**Defect formation energy, outward shift of the neighbours and maximum shift of a host atom for a set of oxygen vacancies in crystals that contain oxygen**

Using the unnamed code at the r2SCAN+D4 level, we obtained the defect formation energy, outward shift of the neighbours and maximum shift of a host atom of 8 oxygen vacancies in crystals that contain oxygen, as listed below.

```
crystal       crystal structure                                     defect  defect formation energy (eV)  mean outward shift of neighbours (Å)  max. shift of a host atom (Å)
K2O                antifluorite                O vacancy, cell of 47 atoms                           1.4                                 0.209                          0.209
InCu7O4                    C2/m  O vacancy (3-fold site), cell of 23 atoms                           2.5                                -0.239                          0.531
MgZn3Cd2O6                   Cm  O vacancy (site 1 of 6), cell of 35 atoms                           2.6                                -0.165                          0.335
Ba2BiSbCl2O4               Amm2                O vacancy, cell of 29 atoms                           4.1                                -0.135                          0.199
AlGa3O6                      R3  O vacancy (site 1 of 2), cell of 39 atoms                           5.5                                -0.095                          0.333
Ba2SiO4                    Pnma  O vacancy (site 1 of 3), cell of 27 atoms                           6.2                                -0.142                          0.148
ThSiO4                 I4_1/amd                O vacancy, cell of 35 atoms                           6.4                                -0.182                          0.189
Ca3InO                    Pm-3m                O vacancy, cell of 34 atoms                           6.8                                 0.127                          0.128
```

At 0.531 Å, the maximum shift of a host atom of the O vacancy in InCu7O4 is the largest in the table. That of the O vacancy in Ca3InO, 0.128 Å, is the smallest. Crystals with a higher defect formation energy tend to have a smaller maximum shift of a host atom. For the O vacancy in MgZn3Cd2O6 and the O vacancy in K2O, the trend does not hold: the defect formation energy is 2.6 eV for the O vacancy in MgZn3Cd2O6 and 1.4 eV for the O vacancy in K2O, whereas the maximum shift of a host atom is 0.335 Å and 0.209 Å, respectively, so the maximum shift of a host atom of the O vacancy in MgZn3Cd2O6 is larger.

The defects are neutral, and their energies refer to atoms exchanged with the pure elements.